We calculated the defect formation energy and maximum shift of a host atom of 13 germanium vacancies with r2SCAN, running VASP 6.6.1, and the values are set out in the table below.

```
crystal       crystal structure                                       defect  defect formation energy (eV)  max. shift of a host atom (Å)
Ge                         Ia-3                 Ge vacancy, cell of 31 atoms                           1.5                          1.175
Ge2PbC3                    P3m1   Ge vacancy (site 1 of 2), cell of 23 atoms                           0.5                          0.271
Ge3C                     P6_3mc   Ge vacancy (next to 1 C), cell of 31 atoms                           1.5                          0.478
ZrHfGe2O8                   I-4   Ge vacancy (site 2 of 2), cell of 23 atoms                          11.0                          0.138
HfGeO4                     Cmmm                 Ge vacancy, cell of 23 atoms                          11.3                          0.651
GeSb2Te4                   R-3m                 Ge vacancy, cell of 27 atoms                           0.5                          0.508
Si4Ge3Sn                   Pmm2   Ge vacancy (site 1 of 2), cell of 31 atoms                           2.1                          2.471
Si2Ge                      Imm2                 Ge vacancy, cell of 29 atoms                           4.1                          0.485
Si10Ge12SnPb                 P1  Ge vacancy (site 6 of 12), cell of 23 atoms                           2.7                          1.954
SiGe                       C2/m   Ge vacancy (site 2 of 3), cell of 35 atoms                           3.7                          0.321
Si5Ge3                     Amm2   Ge vacancy (site 2 of 2), cell of 31 atoms                           3.2                          2.206
Si5Ge                      Imm2                 Ge vacancy, cell of 29 atoms                           4.0                          0.487
Ge2Sn5C3                   P3m1   Ge vacancy (site 1 of 2), cell of 29 atoms                          −0.9                          0.399
```

Across these crystals, the defect formation energy did not follow the maximum shift of a host atom in any recognisable way. The 3 crystals that contain carbon had a mean defect formation energy of 0.4 eV, the others one of 4.4 eV. The defects were neutral, and their energies referred to atoms exchanged with the pure elements.